Maximum gap near the Fermi level and maximum atomic spin moment of point defects in crystals that contain oxygen from calculation

Calculated maximum gap near the Fermi level and maximum atomic spin moment of 7 point defects in crystals that contain oxygen are collected in the table. All values were obtained with WC in SIESTA 5.4.2. The geometries entering these calculations had been relaxed with PBE.

| crystal | crystal structure | defect | max. gap near the Fermi level (eV) | max. spin moment of an atom (μB) |
|---|---|---|---|---|
| Hf3TiO8 | C222 | Hf vacancy (site 2 of 2), cell of 35 atoms | 2.39 | 0.7 |
| LaClO | P4/nmm | S-doped, cell of 24 atoms | 3.13 | 0.6 |
| YTaO4 | P2/c | N-doped, cell of 24 atoms | 2.58 | 0.5 |
| SiGeN2O | Cm | Al-doped, cell of 30 atoms | 3.11 | 0.2 |
| Ba2MgB6O12 | R-3 | Na-doped, cell of 42 atoms | 5.09 | 0.2 |
| ZrO2 | Ccce | La-doped, +1.5% biaxial strain in the (110) plane, cell of 24 atoms | 3.94 | 0.1 |
| LaZnPO | P4/nmm | Zn vacancy, −2.4% biaxial strain in the (001) plane, cell of 31 atoms | 1.00 | 0.0 |

Ordering the crystals by maximum gap near the Fermi level does not produce a recognizable trend in the maximum atomic spin moment. S-doped LaClO and Al-doped SiGeN2O have nearly the same maximum gap near the Fermi level (3.13 eV and 3.11 eV) but clearly different values of the maximum atomic spin moment (0.6 μB and 0.2 μB). Values of the maximum gap near the Fermi level lie between 1.00 eV, for the Zn vacancy in LaZnPO, and 5.09 eV, for Na-doped Ba2MgB6O12.